The band gap and formation energy of crystals of space group R3 that contain sulfur as calculated

The band gap and formation energy shown in the table for 14 crystals of space group R3 that contain sulfur are not measured but computed, using PBEsol as implemented in GPAW. While the other values are calculated, the mean atomic mass simply follows from the chemical formula of each crystal. Whether all of these crystals can be made is not something calculations of this kind can show, and a number of them exist only on paper.

```
crystal     band gap (eV)  formation energy (eV/atom)  mean atomic mass (u)
Pt3Te4S2              0.0                       −0.38                128.86
Au6SbAsS6             1.0                       −0.08                112.20
Pt3Se4S2              0.0                       −0.40                107.25
Pd4Se3S5              0.0                       −0.28                 68.57
Zn6TeSeS4             1.4                       −0.70                 60.59
Co4SbAs3S4            0.7                       −0.53                 59.21
Si2SnPbS6             1.1                       −0.41                 57.44
Ni3SeS                0.0                       −0.38                 57.42
Li2WSnS6              0.5                       −0.67                 50.88
MgHgSi2S6             1.3                       −0.65                 47.34
Li2WGeS6              0.0                       −0.63                 46.27
MgTiAs2S6             1.0                       −0.71                 41.44
TiCr3S6               0.0                       −0.92                 39.62
Li2MoGeS6             0.0                       −0.61                 37.48
```

The two ends of the table in formation energy are Au6SbAsS6, with −0.08 eV/atom, and TiCr3S6, with −0.92 eV/atom, the former having the highest formation energy and the latter the lowest formation energy. The table suggests that the formation energy follows the mean atomic mass in the same direction, so that a higher mean atomic mass generally goes along with a higher formation energy. Compare Zn6TeSeS4 with Li2MoGeS6: Zn6TeSeS4 has the higher mean atomic mass, 60.59 u against 37.48 u, while its formation energy of −0.70 eV/atom is lower than the −0.61 eV/atom of Li2MoGeS6.